Values of density and volume per atom for 16 crystals of three elements follow. They were calculated with PBEsol in GPAW 26.7.0.

```json
[
  {"crystal": "ZrSnSe4", "structure": "P-4m2", "density (g/cm³)": 5.964, "volume per atom (Å³)": 24.40},
  {"crystal": "Zn3Sb2P4", "structure": "P-43m", "density (g/cm³)": 4.495, "volume per atom (Å³)": 23.13},
  {"crystal": "NiRuSi4", "structure": "P4/nmm", "density (g/cm³)": 5.403, "volume per atom (Å³)": 13.94},
  {"crystal": "ScAlAg2", "structure": "Heusler", "density (g/cm³)": 6.927, "volume per atom (Å³)": 17.24},
  {"crystal": "Al2GaAs3", "structure": "P3m1", "density (g/cm³)": 4.195, "volume per atom (Å³)": 22.99},
  {"crystal": "Zr2AgPt", "structure": "P4/mmm", "density (g/cm³)": 10.724, "volume per atom (Å³)": 18.79},
  {"crystal": "CrCoCu", "structure": "Imm2", "density (g/cm³)": 8.955, "volume per atom (Å³)": 10.78},
  {"crystal": "HfTaC2", "structure": "P-4m2", "density (g/cm³)": 10.872, "volume per atom (Å³)": 14.64},
  {"crystal": "Si4SnC", "structure": "P3m1", "density (g/cm³)": 3.654, "volume per atom (Å³)": 18.41},
  {"crystal": "LaSn2O6", "structure": "I-42m", "density (g/cm³)": 6.109, "volume per atom (Å³)": 14.26},
  {"crystal": "TaInSe4", "structure": "Cmmm", "density (g/cm³)": 6.670, "volume per atom (Å³)": 25.38},
  {"crystal": "Ta3Nb3Al2", "structure": "Pmm2", "density (g/cm³)": 10.652, "volume per atom (Å³)": 17.06},
  {"crystal": "ZnGeO3", "structure": "R-3", "density (g/cm³)": 6.216, "volume per atom (Å³)": 9.94},
  {"crystal": "TiSiO4", "structure": "Cmcm", "density (g/cm³)": 3.529, "volume per atom (Å³)": 10.97},
  {"crystal": "AgPO3", "structure": "R-3c", "density (g/cm³)": 6.798, "volume per atom (Å³)": 9.13},
  {"crystal": "MnAlPt2", "structure": "Heusler", "density (g/cm³)": 13.605, "volume per atom (Å³)": 14.40}
]
```

- At 25.38 Å³, the volume per atom of TaInSe4 is the largest volume per atom in the table. At 9.13 Å³, that of AgPO3 is the smallest volume per atom.
- No clear link between volume per atom and density appears in these data.
- The relation used is density = mean atomic mass / volume per atom. In u and Å³, a factor of 1.6605 converts the result to g/cm³.
- The volume per atom hardly separates LaSn2O6 (14.26 Å³) from MnAlPt2 (14.40 Å³), while the density does, at 6.109 g/cm³ and 13.605 g/cm³.